**Maximum shift of a host atom, density of states near the Fermi level, outward shift of the neighbours and defect formation energy computed for point defects in crystals that contain silicon**

Listed below are the maximum shift of a host atom, density of states near the Fermi level, outward shift of the neighbours and defect formation energy of 7 point defects in crystals that contain silicon, as calculated using r2SCAN and the unnamed-code code.

```
crystal,crystal structure,defect,max. shift of a host atom (Å),DOS within 0.4 eV of the Fermi level (states/eV per atom),mean outward shift of neighbours (Å),defect formation energy (eV)
BaPtSi3,I4mm,"Pt-on-Si antisite (5-fold site), cell of 25 atoms",0.19,0.3,0.11,-1.20
SiGe2Sn,P3m1,"Si-on-Ge antisite (site 4 of 4), cell of 32 atoms",0.04,0.2,-0.04,0.09
WMoSi2Ge2,Amm2,"Ge-on-Si antisite (next to 3 Ge, 3 Mo, 2 Si and 2 W), cell of 36 atoms",0.03,0.2,0.02,0.58
Ti3PtSi4,Pm,"Si vacancy (site 3 of 4), cell of 31 atoms",0.19,0.5,-0.04,0.79
ThLaPt4Si4,Cmmm,"Si vacancy (site 2 of 2), cell of 29 atoms",0.24,0.5,0.02,2.12
VSiC2,P3m1,"C vacancy (site 4 of 6), cell of 47 atoms",0.48,0.4,-0.19,2.60
Si4Ge5Sn,R3m,"Ge vacancy (site 2 of 5), cell of 29 atoms",2.17,0.2,-0.62,3.02
```

Of all entries, the Pt-on-Si antisite in BaPtSi3 shows the largest outward shift of the neighbours, 0.11 Å, and the Ge vacancy in Si4Ge5Sn the smallest, -0.62 Å. The data indicate an inverse tendency: where the outward shift of the neighbours is larger, the defect formation energy is mostly lower. Not all crystals follow this pattern. The outward shift of the neighbours is larger for the Si vacancy in ThLaPt4Si4 (0.02 Å) than for the Si-on-Ge antisite in SiGe2Sn (-0.04 Å), whereas the defect formation energy of the Si vacancy in ThLaPt4Si4 (2.12 eV) is higher than that of the Si-on-Ge antisite in SiGe2Sn (0.09 eV). Those 3 crystals that contain platinum show a mean outward shift of the neighbours of 0.03 Å, whereas the others show -0.21 Å. All defects are neutral, and their energies refer to the exchange of atoms with the pure elements.